I calculated the band gap and mean nearest-neighbour distance of 9 crystals of space group P2_1/m with rVV10, using VASP, and collected the results in the following table. The column with the mean atomic mass was added from the formulas and was not an output of the calculations.

```
crystal	band gap (eV)	mean atomic mass (u)	mean nearest-neighbour distance (Å)
Sn2Te	0.00	121.67	2.88
GeSnTe	0.00	106.31	2.73
SnSeS	0.46	76.58	2.68
Al2Cu	0.00	39.17	2.62
Ge2TeS	0.24	76.23	2.59
WSnTeS3	0.00	87.72	2.54
ReWTeS3	0.00	98.97	2.48
TiS3	0.31	36.01	2.27
PbH9C3Cl	3.30	20.55	1.29
```

Crystals with a higher mean atomic mass tended to have a larger mean nearest-neighbour distance as well. An exception to this was ReWTeS3: its mean atomic mass (98.97 u) was higher than that of Al2Cu (39.17 u), but its mean nearest-neighbour distance (2.48 Å) was smaller than that of Al2Cu (2.62 Å). The mean nearest-neighbour distance ranged from 1.29 Å for PbH9C3Cl to 2.88 Å for Sn2Te.